Table 1 gives calculated values of volume per atom and formation energy for 16 crystals of space group Pm. The calculations used PBE+D3(BJ) and were run in GPAW. The mean atomic mass is not a calculated result. It follows directly from the chemical formula.

| crystal | mean atomic mass (u) | volume per atom (Å³) | formation energy (eV/atom) |
|---|---|---|---|
| GaAsSe2S2 | 61.12 | 20.67 | −0.1928 |
| SiSnSe2S2 | 61.48 | 21.72 | −0.4351 |
| HfTiBrN2Cl | 61.62 | 18.80 | −1.6841 |
| ZrPtP2F2 | 64.37 | 17.88 | −1.5574 |
| W3MoS8 | 75.33 | 17.65 | −0.7956 |
| GaSbSe2S | 76.30 | 24.44 | −0.3974 |
| As4Se3SI4 | 89.69 | 27.65 | −0.3331 |
| ZrHfSe3S | 89.78 | 23.67 | −1.4295 |
| HfW2MoSe4S4 | 90.52 | 19.24 | −0.8742 |
| HfSnP2I2 | 102.16 | 27.70 | −0.4910 |
| TaMo3Te3Se5 | 103.87 | 21.66 | −0.5277 |
| ReW3Se6S2 | 106.31 | 19.02 | −0.5329 |
| ScSb3Te4Se2 | 107.86 | 28.99 | −0.4755 |
| GaInTe2 | 109.94 | 32.17 | −0.2861 |
| GaSb3Te5Se | 115.20 | 29.17 | −0.1654 |
| WMo3Te8 | 124.37 | 24.15 | −0.2189 |

The data show a tendency for the volume per atom and the formation energy to move together. A crystal with a larger volume per atom mostly has a higher formation energy. A counterexample is found in HfSnP2I2 and GaAsSe2S2. With 27.70 Å³ against 20.67 Å³, HfSnP2I2 has the larger volume per atom. With −0.4910 eV/atom against −0.1928 eV/atom, its formation energy is still lower than that of GaAsSe2S2. A similar volume per atom does not imply a similar formation energy. HfTiBrN2Cl and ReW3Se6S2 have volumes per atom of 18.80 Å³ and 19.02 Å³ but formation energies of −1.6841 eV/atom and −0.5329 eV/atom.